Table of calculated volume per atom and density for crystals that contain silicon

Listed below are 13 crystals that contain silicon together with their volume per atom and density. Each value is the result of an LDA calculation performed in CP2K.

```
crystal    structure  volume per atom (Å³)  density (g/cm³)
NiSiH6        P4/mmm                 8.048            2.394
TiSiC2         P-4m2                11.320            3.666
Si4GeC3        P-43m                12.262            3.741
Si4GeC3         P3m1                12.685            3.616
Ti2SiGe         Pmma                16.475            4.950
Si5GeSnC          Cm                18.341            3.890
Si3Sn2C         P3m1                19.974            4.624
SiSn2C         P-4m2                20.192            5.706
SiGe      I2_12_12_1                20.606            4.058
SiSn       NiAs type                21.446            5.683
SiGe2Sn          R3m                23.791            5.096
TiSiTe2         Pmm2                24.037            5.719
Si5Sn3         P-43m                24.137            4.270
```

The density ranges from 2.394 g/cm³ for NiSiH6 to 5.719 g/cm³ for TiSiTe2. A larger volume per atom mostly goes together with a higher density in this table. Not every pair follows the trend, however. Si5Sn3 has a larger volume per atom than SiSn2C, with 24.137 Å³ compared with 20.192 Å³, but its density of 4.270 g/cm³ is lower than the 5.706 g/cm³ of SiSn2C. The density is obtained as the mean atomic mass divided by the volume per atom. With the mass in u and the volume in Å³, multiplication by 1.6605 gives the density in g/cm³. Although the volume per atom is almost identical for TiSiTe2 (24.037 Å³) and Si5Sn3 (24.137 Å³), the density is 5.719 g/cm³ for the former and 4.270 g/cm³ for the latter.